## Band gaps calculated for crystals that contain oxygen

FLEUR MaX-R8.1 calculations at the WC level were carried out for 10 crystals that contain oxygen, and the resulting band gaps are tabulated below. The calculations were performed on structures previously relaxed at the PBEsol level. The column of mean atomic masses is taken from the formulas and does not stem from the calculations.

| crystal | structure | band gap (eV) | mean atomic mass (u) |
|---|---|---|---|
| BaMoO3 | cubic perovskite | 0.00 | 56.3 |
| HfMoO4 | Pc | 0.00 | 56.4 |
| Zr2NbO6 | Immm | 0.00 | 41.3 |
| VO2 | P4_2/mnm | 0.00 | 27.6 |
| TiIrO4 | Cmmm | 0.00 | 50.7 |
| Y2Tl2S3O | Pm | 1.25 | 87.3 |
| SrHgO2 | R-3m | 2.31 | 80.1 |
| HfTiO4 | P-42_1m | 2.36 | 48.4 |
| Sr2ZrTiO6 | Fm-3m | 2.44 | 41.0 |
| Ta2PbO6 | P-31m | 2.61 | 73.9 |

For these crystals, the band gap cannot be judged from the mean atomic mass, as no clear trend is seen. The band gap is 0.00 eV for Zr2NbO6 and 2.44 eV for Sr2ZrTiO6, a clear difference, even though the mean atomic mass is almost the same (41.3 u and 41.0 u).